## The distance to the site's neighbours and change in volume per atom of point defects in crystals that contain manganese

The entries of the following table give the distance to the site's neighbours and change in volume per atom of 7 point defects in crystals that contain manganese, as computed with SevenNet-0 in SevenNet 0.13.0.

| crystal | crystal structure | defect | mean distance to neighbours (Å) | change in volume (%) |
|---|---|---|---|---|
| Mn2AlAs | P2_1 | 25% Si | 2.676 | -1.4 |
| MnNi | CsCl type | Pd-doped, cell of 32 atoms | 2.613 | 1.7 |
| MnAl2Ni3 | P4/mmm | Pd-doped, cell of 24 atoms | 2.574 | 2.1 |
| MnS | R-3m | Sb-doped, cell of 28 atoms | 2.781 | 3.6 |
| Sc2MnSe4 | I4_1/amd | Cr-doped, cell of 28 atoms | 2.526 | 0.0 |
| Mn3NiTe4 | P2/m | 12.5% Sb | 2.777 | -1.5 |
| Mn3Co3Si2 | R-3m | 16.7% Cu | 2.437 | 0.3 |

Of the crystals listed, Sb-doped MnS has the largest distance to the site's neighbours (2.781 Å), while the smallest distance to the site's neighbours belongs to Mn3Co3Si2 with 16.7% Cu (2.437 Å). Neither a rising nor a falling tendency of the distance to the site's neighbours with the change in volume per atom can be made out in these data.